The change in volume per atom, distance to the site's neighbours and maximum gap near the Fermi level of point defects in crystals that contain selenium

The table lists the change in volume per atom, distance to the site's neighbours and maximum gap near the Fermi level of 11 point defects in crystals that contain selenium, all calculated with PBE+D3(BJ) in VASP 6.6.1.

| crystal | crystal structure | defect | change in volume (%) | mean distance to neighbours (Å) | max. gap near the Fermi level (eV) |
|---|---|---|---|---|---|
| Sb2Se3 | Pnma | 12.5% Ti | -5.4 | 2.6925 | 0.27 |
| WMoSe4 | P-6m2 | P-doped, cell of 24 atoms | -1.4 | 2.4111 | 0.40 |
| Ga2TeSe | Cm | Sb-doped, cell of 36 atoms | -1.2 | 2.6297 | 0.49 |
| Bi2Sb2Se3S3 | Pm | 8.33% P | -0.9 | 2.6716 | 0.92 |
| Mo2TeSe3 | P3m1 | S-doped, cell of 24 atoms | -0.8 | 2.4156 | 0.59 |
| GaInSe2 | P-6m2 | Si-doped, cell of 32 atoms | 0.0 | 2.3990 | 0.23 |
| W2Mo2Te3Se5 | P3m1 | Nb-doped, cell of 36 atoms | 0.3 | 2.6567 | 0.21 |
| Bi2Se3 | R-3m | 8.33% Cl, −1% biaxial strain in the (0001) plane | 0.5 | 2.9044 | 0.42 |
| WSe2 | P6_3/mmc | Sc-doped, −4.5% biaxial strain in the (0001) plane, cell of 24 atoms | 0.7 | 2.5821 | 0.53 |
| GaIn3Se4 | P3m1 | 6.25% Sb, −2% biaxial strain in the (0001) plane | 1.1 | 2.8496 | 0.40 |
| Sb2TeSe2 | R3m | 25% I, −1% biaxial strain in the (0001) plane | 1.5 | 3.1315 | 0.28 |

The largest maximum gap near the Fermi level belongs to Bi2Sb2Se3S3 with 8.33% P (0.92 eV), the smallest maximum gap near the Fermi level to Nb-doped W2Mo2Te3Se5 (0.21 eV). The maximum gap near the Fermi level does not follow the change in volume per atom in any clear way within this set.